The electron affinity, band gap, ionisation energy and mean nearest-neighbour distance of 11 films that contain sulfur were calculated with PBE in GPAW 26.7.0 and are gathered in the table that follows.

```
crystal	crystal structure	film	electron affinity (eV)	band gap (eV)	ionisation energy (eV)	mean nearest-neighbour distance (Å)
LiNbS3(11-20)	R3c	9.5 Å	5.18	1.20	6.378	2.313
NaS(10-10)	P-62m	11.1 Å	3.51	0.27	3.779	2.474
Na2S(110)	antifluorite	13.9 Å	2.33	2.24	4.567	2.793
CdS(10-10)	P6_3mc	3.6 Å	3.95	1.82	5.768	2.467
LiPS3(110)	C2/m	11.3 Å	4.36	2.07	6.431	2.127
TaTlS3(010)	Pnma	7.1 Å	3.94	2.05	5.989	2.417
ZnHgSeS(11-20)	P3m1	6.2 Å	4.27	1.63	5.903	2.387
BiS2(001)	C2/m	13.2 Å	3.87	1.20	5.062	2.422
Pb3SeS2(11-20)	P-3m1	8.6 Å	3.37	1.31	4.680	2.773
Ga4Se5S(010)	–	12 Å, S at the surface	4.23	1.30	5.521	2.367
Cd2SeS(11-20)	P3m1	8.6 Å	4.31	1.67	5.983	2.539
```

As a rule, though with exceptions, a crystal whose mean nearest-neighbour distance is larger has a smaller electron affinity. Among the crystals that break the pattern are Cd2SeS(11-20) and TaTlS3(010), where a larger mean nearest-neighbour distance for Cd2SeS(11-20) (2.539 Å against 2.417 Å) goes with a larger electron affinity (4.31 eV against 3.94 eV).